### Table of outward shift of the neighbours, gap between filled and empty levels and maximum shift of a host atom: point defects in crystals that contain zinc

Calculated with LDA in CP2K: outward shift of the neighbours, gap between filled and empty levels and maximum shift of a host atom of 14 point defects in crystals that contain zinc.

| crystal | crystal structure | defect | mean outward shift of neighbours (Å) | gap between filled and empty levels (eV) | max. shift of a host atom (Å) |
|---|---|---|---|---|---|
| MgZnF4 | Cmmm | Zn-on-Mg antisite, cell of 24 atoms | 0.021 | 4.2 | 0.0 |
| Mg4ZnCdO6 | P2/m | O vacancy (site 2 of 4), cell of 23 atoms | -0.038 | 1.8 | 0.3 |
| ZnCdSeS | R3m | Cd-on-Zn antisite, cell of 28 atoms | 0.160 | 1.0 | 0.2 |
| MgZn2Cd2Te5 | R3m | Te vacancy (next to 1 Mg and 3 Zn), cell of 29 atoms | -0.337 | 0.9 | 1.0 |
| ZnCd5Te3Se3 | Cm | Se vacancy (site 2 of 3), cell of 35 atoms | -0.280 | 0.8 | 0.7 |
| ZnCdTe2 | P3m1 | Te vacancy (next to 1 Cd and 3 Zn), cell of 35 atoms | -0.228 | 0.7 | 1.8 |
| ZnCd2SeS2 | I-4m2 | Cd vacancy, cell of 29 atoms | -0.439 | 0.6 | 0.8 |
| MgZnCd3Te5 | R3m | Zn-on-Te antisite (next to 3 Cd and 1 Zn), cell of 30 atoms | -0.161 | 0.1 | 0.3 |
| Cu2ZnSnS4 | I-42m | Zn-on-Cu antisite, cell of 32 atoms | 0.048 | 0.0 | 0.1 |
| ZnHgTeSe | R3m | Se-on-Hg antisite, cell of 28 atoms | -0.085 | 0.0 | 1.0 |
| Mg5ZnCdSe7 | Imm2 | Mg vacancy (site 3 of 5), cell of 27 atoms | 0.049 | 0.0 | 0.3 |
| ZnCd2Hg3Te6 | P3m1 | Cd-on-Hg antisite (site 2 of 3), cell of 36 atoms | -0.005 | 0.0 | 0.0 |
| ZnGeSb2 | I-42d | Sb vacancy, cell of 31 atoms | -0.038 | 0.0 | 0.5 |
| Zn5Cd5Te8S2 | Cm | Zn vacancy (site 5 of 5), cell of 39 atoms | -0.205 | 0.0 | 0.4 |

The table shows a tendency: a larger outward shift of the neighbours goes mostly with a smaller maximum shift of a host atom. Against the trend, the Te vacancy in ZnCdTe2 has a larger outward shift of the neighbours than the Cd vacancy in ZnCd2SeS2, -0.228 Å against -0.439 Å, and a maximum shift of a host atom that is larger, 1.8 Å against 0.8 Å. Also against the tendency: the Mg vacancy in Mg5ZnCdSe7 has a larger outward shift of the neighbours than the Cd-on-Hg antisite in ZnCd2Hg3Te6 (0.049 Å and -0.005 Å), while its maximum shift of a host atom is larger (0.3 Å and 0.0 Å). Mean outward shift of the neighbours: -0.186 Å for the 7 crystals that contain tellurium, -0.034 Å for the others. 0.160 Å for the Cd-on-Zn antisite in ZnCdSeS is the largest outward shift of the neighbours listed. The smallest is -0.439 Å, for the Cd vacancy in ZnCd2SeS2.